### Formation energy, density, maximum zone-centre phonon frequency without LO shift and volume per atom for crystals of 5 elements

The following values are calculated, not measured: formation energy, density, maximum zone-centre phonon frequency without LO shift and volume per atom for 13 crystals of 5 elements, obtained with MACE-MPA-0+D3(BJ) in MACE.

| crystal | formation energy (eV/atom) | density (g/cm³) | max. phonon at Γ, no LO shift (cm⁻¹) | volume per atom (Å³) |
|---|---|---|---|---|
| CaMg2ZnCd2Se6 (Cm) | −0.9953 | 4.2 | 292.3 | 27.780 |
| Ba6Na2BiAsO12 (R-3) | −2.3649 | 6.1 | 572.5 | 16.706 |
| BaCaTiSnO6 (I-4) | −2.8781 | 5.7 | 751.7 | 12.781 |
| SrLaZnSbO6 (F-43m) | −2.4973 | 6.6 | 779.5 | 12.829 |
| KBaTiNbO6 (F-43m) | −2.9809 | 5.3 | 815.6 | 12.969 |
| SrLaNbZnO6 (F-43m) | −2.8382 | 6.2 | 837.2 | 12.932 |
| BaLiTiNbO6 (F-43m) | −2.8985 | 5.0 | 842.8 | 12.699 |
| BaMgHfTiO6 (F-43m) | −3.0977 | 6.2 | 844.0 | 12.913 |
| MgHfTiPbO6 (F-43m) | −2.6825 | 7.3 | 874.0 | 12.679 |
| NaHfTiBiO6 (F-43m) | −2.6531 | 7.3 | 879.7 | 12.610 |
| LiHfTiBiO6 (F-43m) | −2.6094 | 7.1 | 890.7 | 12.549 |
| RbLiTaNbO6 (R3m) | −2.6691 | 5.8 | 895.9 | 13.136 |
| Na2InH4ClO4 (P4/nmm) | −1.5271 | 2.7 | 3530.5 | 13.479 |

BaLiTiNbO6 and NaHfTiBiO6 are practically equal in volume per atom (12.699 Å³, 12.610 Å³) yet differ clearly in density (5.0 g/cm³, 7.3 g/cm³). On the whole, the density runs against the volume per atom: where the volume per atom is larger, the density is usually lower. An exception is Ba6Na2BiAsO12: its volume per atom (16.706 Å³) is larger than that of BaLiTiNbO6 (12.699 Å³), yet its density (6.1 g/cm³) is higher than that of BaLiTiNbO6 (5.0 g/cm³). Although Ba6Na2BiAsO12 has the larger volume per atom, it is the denser of the two. The reason is its higher mean atomic mass, 61 u compared with 38 u for BaLiTiNbO6, since density is mean atomic mass over volume per atom. SrLaNbZnO6 and BaCaTiSnO6 form a further exception: SrLaNbZnO6 has the larger volume per atom (12.932 Å³ against 12.781 Å³), yet its density of 6.2 g/cm³ is higher than the 5.7 g/cm³ of BaCaTiSnO6. The density of SrLaNbZnO6 is higher than that of BaCaTiSnO6 despite its larger volume per atom, because its atoms are heavier on average: 48 u against 44 u. Density is the mean atomic mass divided by the volume per atom, and here the difference in mass outweighs the difference in volume.